# Computed band gap and formation energy of crystals that contain magnesium

We computed band gap and formation energy with PBE in ABINIT 10.8.3 for 10 crystals that contain magnesium, and the table gives the results. The mean atomic mass simply comes from the formula and is not an output of the calculations.

| crystal | structure | band gap (eV) | formation energy (eV/atom) | mean atomic mass (u) |
|---|---|---|---|---|
| Mg3CdAg4 | Im-3m | 0.000 | -0.210 | 77.10 |
| YMgAuPb | F-43m | 0.000 | -0.520 | 129.35 |
| YMgAuSn | F-43m | 0.000 | -0.607 | 107.22 |
| Mg2SiSnN4 | Pc | 2.148 | -0.708 | 31.43 |
| Mg2ZnCd3Se2S4 | P3m1 | 1.469 | -0.890 | 61.45 |
| MgZn2SeS2 | P3m1 | 1.592 | -0.972 | 49.69 |
| Mg3ZnSe4 | Cm | 1.996 | -1.113 | 56.77 |
| MgSiN2 | I-42d | 3.488 | -1.147 | 20.10 |
| MgZn2O3 | P6_3mc | 1.405 | -1.809 | 33.84 |
| MgZnO2 | R-3m | 2.485 | -1.973 | 30.42 |

The mean atomic mass and the formation energy tend to go up together: where the mean atomic mass is higher, the formation energy is mostly higher as well. Look at Mg3ZnSe4 and Mg2SiSnN4 to see that the rule is not strict: Mg3ZnSe4 has a higher mean atomic mass (56.77 u against 31.43 u), but a lower formation energy (-1.113 eV/atom against -0.708 eV/atom). Averaged over the 5 crystals that contain zinc, the formation energy is -1.351 eV/atom, compared with -0.638 eV/atom for the rest. The highest formation energy in the table belongs to Mg3CdAg4 (-0.210 eV/atom), the lowest to MgZnO2 (-1.973 eV/atom).